**The minimum direct gaps of crystals of three elements**

The table below lists the minimum direct gaps of 11 crystals of three elements, which I calculated with WC in Elk. The geometries used here come from an earlier relaxation with PBE, which is a different method. I have included the mean atomic mass, but it was not calculated in the same sense as the other columns. It comes from the formula alone.

```
crystal   structure  minimum direct gap (eV)  mean atomic mass (u)
GeSnSe2         R3m                      0.3                  87.3
BaAg2Se2     I4/mmm                      0.5                 102.2
AlB3P4        P-43m                      0.9                  22.9
GaBP2          P3m1                      0.9                  35.6
YGaN2          R-3m                      1.6                  46.7
ScGaN2         P3m1                      2.1                  35.7
NaNbO3          R3m                      3.4                  32.8
Li3SI            R3                      3.4                  36.0
Zr2HfO6       P-3m1                      3.6                  50.8
LaYO3          P3m1                      4.3                  55.2
K2NaCl3       P-3m1                      4.9                  34.6
```

A plot of mean atomic mass against minimum direct gap for these crystals would show no clear trend.